## Films with (001) faces compared by mean nearest-neighbour distance and surface energy

The following table gives calculated mean nearest-neighbour distance and surface energy for 15 films with (001) faces. The calculations used PBE and were carried out in GPAW.

| crystal | crystal structure | film | mean nearest-neighbour distance (Å) | surface energy (J/m²) |
|---|---|---|---|---|
| TiO2(001) | C2/m | 19.0 Å | 1.866 | 0.397 |
| CsBSe3(001) | P2_1/c | 12.2 Å | 2.370 | 0.225 |
| V2Cl(001) | C222 | 11.5 Å | 2.391 | 3.849 |
| Co4Ir(001) | C2/m | 5.4 Å | 2.463 | 2.631 |
| Fe2Ni(001) | I4/mmm | 16.6 Å | 2.497 | 2.481 |
| W2MoSi6(001) | C222 | 13.3 Å | 2.513 | 1.981 |
| MgAl2Cu(001) | Cmcm | 7.1 Å | 2.549 | 1.298 |
| Ti2MoSi6(001) | C222 | 13.0 Å | 2.561 | 1.937 |
| Cu(001) | fcc | 21.7 Å | 2.563 | 1.439 |
| HfVGe(001) | I4/mmm | 7.2 Å | 2.654 | 1.810 |
| KF(001) | rock salt | 13.5 Å | 2.688 | 0.178 |
| NbW2(001) | I4/mmm | 19.4 Å | 2.734 | 4.345 |
| Li(001) | fcc | 8.6 Å | 3.038 | 0.481 |
| GaInBi2(001) | P4_2/nmc | 19.7 Å | 3.039 | 0.172 |
| BaSn(001) | Cmcm | 11.8 Å | 3.309 | 0.491 |

No clear trend links surface energy to mean nearest-neighbour distance in this set of crystals. The largest mean nearest-neighbour distance in the table belongs to BaSn(001), and the smallest mean nearest-neighbour distance belongs to TiO2(001).